Below are MACE-MPA-0 values of change in volume per atom and distance to the site's neighbours for 11 point defects in crystals that contain lead, obtained with MACE.

```
crystal     crystal structure                      defect  change in volume (%)  mean distance to neighbours (Å)
LaAgPbSb               P4/nmm  Cd-doped, cell of 32 atoms                 0.423                            3.265
BaPbS2                   R-3m  Sb-doped, cell of 28 atoms                 2.428                            3.220
Sn3PbTe4                 Cmmm  As-doped, cell of 32 atoms                −1.216                            3.027
Li6PtPb2                P-62m  Sn-doped, cell of 27 atoms                −0.868                            2.962
GePb              zinc blende  Sb-doped, cell of 32 atoms                 1.446                            2.953
Ge2SnPb                 P-4m2                       25% P                −1.733                            2.657
Ge7Pb                    P3m1   P-doped, cell of 32 atoms                −0.678                            2.447
Ni3Pb2S2                 R-3m                       25% P                 0.646                            2.212
Sn2PbC3                  P3m1  Al-doped, cell of 24 atoms                −1.720                            2.086
SrAg4PbO4                  C2   N-doped, cell of 30 atoms                −0.541                            2.050
ZrTi2Pb3O9               Cmm2  Sb-doped, cell of 30 atoms                 1.973                            1.937
```

Here the distance to the site's neighbours does not follow the change in volume per atom in any evident way. For Ge2SnPb with 25% P and Al-doped Sn2PbC3, the changes in volume per atom are close (−1.733 %, −1.720 %), the distances to the site's neighbours distinctly apart (2.657 Å, 2.086 Å).